Below are calculated minimum direct gap, volume per atom and density for 10 crystals of space group P3m1. The calculations used vdW-DF and ran in SIESTA.

| crystal | minimum direct gap (eV) | volume per atom (Å³) | density (g/cm³) |
|---|---|---|---|
| AlBN2 | 5.1 | 8.536 | 3.200 |
| MgCdS2 | 2.0 | 25.386 | 3.284 |
| RbNaGeF6 | 5.1 | 16.384 | 3.323 |
| CaZrSeC | 1.1 | 27.332 | 3.376 |
| RbKGeF6 | 5.3 | 16.297 | 3.523 |
| MgCdSeS | 1.2 | 27.486 | 3.742 |
| CsRbGeF6 | 5.3 | 18.358 | 4.070 |
| GaInP2 | 0.3 | 25.089 | 4.079 |
| MgCdSe2 | 1.4 | 29.335 | 4.170 |
| MgCdTe2 | 1.3 | 36.450 | 4.464 |

As a rule, the density goes up with the volume per atom. It is a tendency, not a law. Not every crystal fits. MgCdS2 has a larger volume per atom than RbKGeF6, 25.386 Å³ against 16.297 Å³. Yet its density is lower, 3.284 g/cm³ against 3.523 g/cm³. A crystal's density depends only on how heavy its atoms are on average and how much room each one has. The mean atomic mass in u, divided by the volume per atom in Å³, times 1.6605, gives the density in g/cm³. The density ranges from 3.200 g/cm³ for AlBN2 up to 4.464 g/cm³ for MgCdTe2.